## Poisson's ratios of crystals that contain phosphorus

Values of Poisson's ratios for 7 crystals that contain phosphorus are given below. They were computed with MACE using MACE-MPA-0. The mean atomic mass is not a calculated result. It follows from the chemical formula. Some of these crystals exist only on paper. Calculations of this kind cannot show which of them can be made.

| crystal | mean atomic mass (u) | Poisson's ratio |
|---|---|---|
| In4SbP3 (I-42m) | 84 | 0.322 |
| Ga2In4As5P (Cm) | 84 | 0.310 |
| Sc2PI3 (P4/mmm) | 84 | 0.243 |
| GaIn3SbP3 (Amm2) | 79 | 0.311 |
| CsMg4As2P (P4/mmm) | 51 | 0.228 |
| InBP2 (P-4m2) | 47 | 0.371 |
| GaBP2 (P3m1) | 36 | 0.288 |

Across the listed crystals, Poisson's ratio and mean atomic mass vary without a clear connection. Crystals that contain indium (4 entries) have a mean Poisson's ratio of 0.329, the others one of 0.253.